Crystals that contain manganese, calculated density and maximum atomic spin moment

All values in this table were calculated with rev-vdW-DF2, using VASP. It covers the density and maximum atomic spin moment of 10 crystals that contain manganese.

| crystal | density (g/cm³) | max. spin moment of an atom (μB) |
|---|---|---|
| TiMnPbO4 (I4mm) | 7.0 | 2.976 |
| MnSn (P2_13) | 8.6 | 2.387 |
| Mn2TlS2 (I4/mmm) | 7.1 | 0.806 |
| Sc2MnGeTe5 (P3m1) | 5.7 | 4.132 |
| LaMnO3 (cubic perovskite) | 7.0 | 3.116 |
| MnSiCl6 (R3) | 2.7 | 4.384 |
| MnCrP2S6 (C2) | 3.2 | 3.936 |
| Mn2As3P2Br3 (P31m) | 4.7 | 3.986 |
| MnCrBr3Cl3 (R3) | 3.9 | 3.643 |
| Mn2TeSe (P4mm) | 6.5 | 1.574 |

The upper end of the density range was 8.6 g/cm³, for MnSn. The lower end was 2.7 g/cm³, for MnSiCl6. As a rule, where the density was higher, the maximum atomic spin moment was smaller.

The trend did not hold for Sc2MnGeTe5 compared with MnCrP2S6. Although Sc2MnGeTe5 had the higher density (5.7 g/cm³ versus 3.2 g/cm³), its maximum atomic spin moment (4.132 μB) was larger than that of MnCrP2S6 (3.936 μB). Mn2TlS2 (7.1 g/cm³) and LaMnO3 (7.0 g/cm³) were nearly equal in density. The maximum atomic spin moment, however, was 0.806 μB for Mn2TlS2 and 3.116 μB for LaMnO3.